Overview of mean nearest-neighbour distance and density for crystals of space group I4_1md

This page gives calculated mean nearest-neighbour distance and density for 6 crystals of space group I4_1md. The calculations were done in SIESTA at the vdW-DF-cx level. The mean atomic mass column is taken from the formula rather than from the calculations.

```
crystal,mean nearest-neighbour distance (Å),mean atomic mass (u),density (g/cm³)
LaIrGe,2.686,134.6,9.93
LaGaGe,2.724,93.8,6.74
LaAlGe,2.743,79.5,5.69
Ba2S3,2.699,74.2,4.38
TaP,2.521,106.0,11.24
HfTiO4,1.971,48.4,7.00
```

The mean nearest-neighbour distance ranges from 1.971 Å for HfTiO4 up to 2.743 Å for LaAlGe. On the whole, the mean nearest-neighbour distance and the density move in opposite directions: a larger mean nearest-neighbour distance tends to come with a lower density. LaIrGe and HfTiO4 do not follow this. The mean nearest-neighbour distance of LaIrGe is larger (2.686 Å versus 1.971 Å), but its density of 9.93 g/cm³ is higher than the 7.00 g/cm³ of HfTiO4. Compare LaIrGe and Ba2S3. Their mean nearest-neighbour distances are close, 2.686 Å and 2.699 Å, while their densities are clearly apart, 9.93 g/cm³ and 4.38 g/cm³.